Calculated formation energy and mean nearest-neighbour distance of crystals of three elements

The formation energy and mean nearest-neighbour distance of 13 crystals of three elements are shown below. They were computed with the unnamed code at the r2SCAN+D3(BJ)-ATM level. Unlike the other values, the mean atomic mass follows directly from the formula.

| crystal | structure | mean atomic mass (u) | formation energy (eV/atom) | mean nearest-neighbour distance (Å) |
|---|---|---|---|---|
| H3SeC4 | P2_1/c | 16 | 0.0905 | 1.22 |
| Hf2CN4 | P-3m1 | 61 | -1.3392 | 1.71 |
| MgTiO3 | P4mm | 24 | -3.0061 | 1.87 |
| GaCuO2 | P6_3/mmc | 41 | -1.5228 | 1.88 |
| SrLiO2 | P4/mmm | 32 | -2.0627 | 2.11 |
| RbTaO3 | Amm2 | 63 | -2.8707 | 2.12 |
| MgZnSe2 | Pmc2_1 | 62 | -1.1347 | 2.47 |
| ZrHfS4 | P2/m | 66 | -1.8825 | 2.55 |
| In2SeS | P-6m2 | 85 | -0.7050 | 2.58 |
| In5As4P | I-4 | 90 | -0.3697 | 2.59 |
| LaAuGe | P6_3mc | 136 | -0.9842 | 2.80 |
| K4CdP2 | R-3m | 47 | -0.4730 | 2.90 |
| LaAuSn | P6_3mc | 152 | -0.9702 | 2.93 |

- The table shows a tendency. The larger the mean nearest-neighbour distance, the higher the mean atomic mass, in most cases.
- The tendency does not hold for K4CdP2 and ZrHfS4. The mean nearest-neighbour distance of K4CdP2 is larger: 2.90 Å against 2.55 Å. But its mean atomic mass is lower: 47 u against 66 u.
- K4CdP2 and LaAuSn have nearly the same mean nearest-neighbour distance, 2.90 Å and 2.93 Å. Their mean atomic mass differs clearly, at 47 u and 152 u.